**On the density of states near the Fermi level, substitution energy and change in volume per atom of gallium-doped crystals that contain carbon**

For 8 gallium-doped crystals that contain carbon, the density of states near the Fermi level, substitution energy and change in volume per atom were calculated with PBE using GPAW, and the results are gathered in the following table.

```
crystal   crystal structure                      defect  DOS within 0.4 eV of the Fermi level (states/eV per atom)  substitution energy (eV)  change in volume (%)
Si2GeC                 Pmm2  Ga-doped, cell of 32 atoms                                                      0.185                      -0.2                 -0.51
SiGe4C                 P3m1  Ga-doped, cell of 24 atoms                                                      0.144                       0.2                 -0.26
NbC             zinc blende  Ga-doped, cell of 32 atoms                                                      0.490                       2.1                 -0.15
Si5Ge2C                 R3m  Ga-doped, cell of 32 atoms                                                      0.126                       0.4                 -0.12
Nb2AlC             P6_3/mmc  Ga-doped, cell of 32 atoms                                                      0.372                       0.0                 -0.06
Si3Ge3C2                R3m  Ga-doped, cell of 32 atoms                                                      0.090                      -0.7                  0.88
VSiC2                  P3m1  Ga-doped, cell of 36 atoms                                                      0.493                       1.2                  1.16
TaSiC2                 P3m1  Ga-doped, cell of 36 atoms                                                      0.251                       0.9                  1.23
```

Looking across the table, the substitution energy is mostly higher where the density of states near the Fermi level is higher, even if this does not hold for every pair of crystals. An exception can be seen in Ga-doped Si2GeC compared with Ga-doped Si5Ge2C, since Ga-doped Si2GeC has a higher density of states near the Fermi level (0.185 states/eV per atom as opposed to 0.126 states/eV per atom) but a lower substitution energy (-0.2 eV as opposed to 0.4 eV). Within this set, Ga-doped VSiC2 has the highest density of states near the Fermi level, at 0.493 states/eV per atom, whereas Ga-doped Si3Ge3C2 has the lowest density of states near the Fermi level, at 0.090 states/eV per atom.

The defect energies are those of neutral defects, with atoms exchanged with the pure elements.